**Crystals that contain tellurium compared by formation energy, elastic constant C11 and bulk modulus**

For 13 crystals that contain tellurium the table gives formation energy, elastic constant C11 and bulk modulus, each value calculated at the PBE+D3(BJ) level with CP2K 2026.2.

```
crystal,structure,formation energy (eV/atom),C11 (GPa),bulk modulus (GPa)
Tl2Te5,I4/m,-0.095,42.56,21.21
Sb2Te3,R-3m,-0.126,82.97,40.98
BiSbTe3,R3m,-0.186,79.69,39.78
In2Te5,I4/m,-0.287,47.00,22.57
GaInTe2,R3m,-0.297,61.24,27.31
Zn3TeSe2,P-3m1,-0.357,115.93,72.70
CdHgTeS,P-4m2,-0.378,72.22,47.75
Cd3TeSe2,P-3m1,-0.415,96.25,61.89
Cd2TeSe,R3m,-0.514,67.59,45.24
LiAgTe,half-Heusler,-0.516,57.05,45.34
LaInTe3,P3m1,-0.848,49.62,32.06
LaAlTe3,P3m1,-0.852,55.58,30.75
Bi2TeO2,I4/mmm,-0.952,143.33,77.07
```

- Looking across the table, a higher bulk modulus tends to come with a higher elastic constant C11.
- The tendency does not hold for every pair. LiAgTe has the higher bulk modulus (45.34 GPa against 39.78 GPa for BiSbTe3), yet its elastic constant C11 of 57.05 GPa is lower than that of BiSbTe3, at 79.69 GPa.
- The 3 crystals that contain indium have a mean elastic constant C11 of 52.62 GPa, while the others average 81.32 GPa.
- If you run down the column, Bi2TeO2 has the highest elastic constant C11 at 143.33 GPa, and Tl2Te5 has the lowest at 42.56 GPa.